Below are 7 crystals of space group P-3m1. Their formation energy, mean nearest-neighbour distance, Debye temperature and bulk modulus come from PET-MAD-S 1.6 calculations run in UPET.

```
crystal     formation energy (eV/atom)  mean nearest-neighbour distance (Å)  elastic Debye temperature (K)  bulk modulus (GPa)
As3Se2S                         0.2384                               2.7222                          238.0               72.22
InCu2Au                         0.1171                               2.6728                          197.5              103.93
SrAl2Ga2                       -0.2463                               2.7098                          254.8               44.91
Lu2ScAl9                       -0.4466                               2.9148                          428.8               76.16
Ti3V3Al2C4                     -0.7782                               2.1703                          758.4              156.21
Ba2Ag2BiAs                     -0.8601                               3.0347                          204.3               41.24
Mg2PbSe3                       -1.1730                               2.8153                          283.4               58.54
```

As a tendency, the crystals with the larger mean nearest-neighbour distances are those with the lower bulk moduli, with some exceptions. This does not hold for Lu2ScAl9 against SrAl2Ga2. With 2.9148 Å its mean nearest-neighbour distance is larger than the 2.7098 Å of SrAl2Ga2, but its bulk modulus is higher: 76.16 GPa compared with 44.91 GPa. The bulk modulus ranges from 41.24 GPa for Ba2Ag2BiAs up to 156.21 GPa for Ti3V3Al2C4.